We calculated the minimum direct gaps of 9 crystals that contain lead with HSE06@PBE in GPAW. The results are collected in the table below. The structures used here are not relaxed with the same method. They were relaxed earlier with PBEsol. Only the mean atomic mass does not come from the calculations. It is computed from the formula.

```json
[
  {"crystal": "MgSnPbBr6 (P312)", "minimum direct gap (eV)": 2.703, "mean atomic mass (u)": 92.18},
  {"crystal": "HfSnPb2O6 (I4/m)", "minimum direct gap (eV)": 3.527, "mean atomic mass (u)": 80.76},
  {"crystal": "Ba2ZrPbO6 (I4/m)", "minimum direct gap (eV)": 3.916, "mean atomic mass (u)": 66.91},
  {"crystal": "Ca3Nb4Pb3S16 (C2/m)", "minimum direct gap (eV)": 2.569, "mean atomic mass (u)": 62.55},
  {"crystal": "Ga2HgPb2O6 (R-3m)", "minimum direct gap (eV)": 2.989, "mean atomic mass (u)": 77.31},
  {"crystal": "HfSnPb2O6 (P4mm)", "minimum direct gap (eV)": 3.728, "mean atomic mass (u)": 80.76},
  {"crystal": "HfPbO3 (Pnma)", "minimum direct gap (eV)": 3.735, "mean atomic mass (u)": 86.74},
  {"crystal": "Sr2ZrPbO6 (P4mm)", "minimum direct gap (eV)": 2.738, "mean atomic mass (u)": 56.97},
  {"crystal": "ZnHgPbTe3 (Imm2)", "minimum direct gap (eV)": 1.350, "mean atomic mass (u)": 142.66}
]
```

For these crystals, the mean atomic mass and the minimum direct gap are not related in any obvious way. The mean minimum direct gap is 3.439 eV for the 6 crystals that contain oxygen and 2.207 eV for the crystals that do not.

Whether each of these crystals can be made is not something this kind of calculation can tell. Some of them exist only on paper.